**Exercise: minimum direct gaps for crystals that contain germanium**

We look at 15 crystals that contain germanium. The table gives their minimum direct gaps. The values were calculated in VASP 6.6.1 with PBE+rVV10L. The crystal structures were relaxed beforehand with PBE. The mean atomic mass was worked out from the formula. It is not a result of the calculations.

| crystal | structure | minimum direct gap (eV) | mean atomic mass (u) |
|---|---|---|---|
| Ge3Sn2Te5 | C2/m | 0.2 | 109.33 |
| TiPtGe | half-Heusler | 1.7 | 105.19 |
| Ge2N2O | Imm2 | 2.8 | 37.85 |
| Ge2SiN4 | P2_1/m | 2.5 | 32.77 |
| K2Ge2Se5 | P2_1/m | 1.8 | 68.70 |
| SiGe | zinc blende | 1.3 | 50.36 |
| Ge3N4 | P6_3/m | 1.7 | 39.13 |
| HfGe2N4 | P2_1/m | 1.6 | 54.25 |
| ZrTiGe4O12 | C2 | 3.2 | 34.53 |
| Ge2SnN4 | P2_1/m | 0.9 | 45.71 |
| Sc2GeTe4 | I-4m2 | 0.2 | 96.13 |
| Si3GeO8 | Fmm2 | 4.3 | 23.74 |
| SrGaGeH | P3m1 | 0.3 | 57.75 |
| Ti2GePbO6 | I4mm | 2.5 | 47.16 |
| MgGeO3 | R-3 | 3.7 | 28.99 |

Split the table in two. The 5 crystals that contain oxygen have a mean minimum direct gap of 3.3 eV. The rest have 1.2 eV. There is a trend. A higher mean atomic mass tends to go with a smaller minimum direct gap. K2Ge2Se5 has a higher mean atomic mass than Ge2SnN4 (68.70 u against 45.71 u). Yet its minimum direct gap is larger: 1.8 eV against 0.9 eV. Another exception is TiPtGe compared with SrGaGeH. Its mean atomic mass is higher: 105.19 u, while SrGaGeH has 57.75 u. Still, its minimum direct gap of 1.7 eV is larger than the 0.3 eV of SrGaGeH.